**Point defects in crystals that contain tin and their calculated maximum atomic spin moment and gap between filled and empty levels**

For 6 point defects in crystals that contain tin, the maximum atomic spin moment and gap between filled and empty levels listed in the table are results of calculations carried out with CP2K 2026.2 at the PBE+D3(BJ) level.

| crystal | crystal structure | defect | max. spin moment of an atom (μB) | gap between filled and empty levels (eV) |
|---|---|---|---|---|
| SnS2 | CdI2 type | N-doped, +1.6% biaxial strain in the (0001) plane, cell of 27 atoms | 0.9 | 0.36 |
| Sn2SeS3 | P3m1 | N-doped, cell of 36 atoms | 0.8 | 0.08 |
| SnPb2I6 | P-3m1 | Te-doped, cell of 36 atoms | 0.5 | 0.02 |
| Sn3SeS5 | P3m1 | As-doped, cell of 36 atoms | 0.5 | 0.00 |
| Sn4Se3S5 | Cm | Se vacancy (site 2 of 2), cell of 23 atoms | 0.0 | 0.00 |
| SnSeS | P3m1 | P-doped, cell of 36 atoms | 0.4 | 0.00 |

Taken together, the entries show the maximum atomic spin moment growing with the gap between filled and empty levels in most cases, so that a larger gap between filled and empty levels mostly goes with a larger maximum atomic spin moment.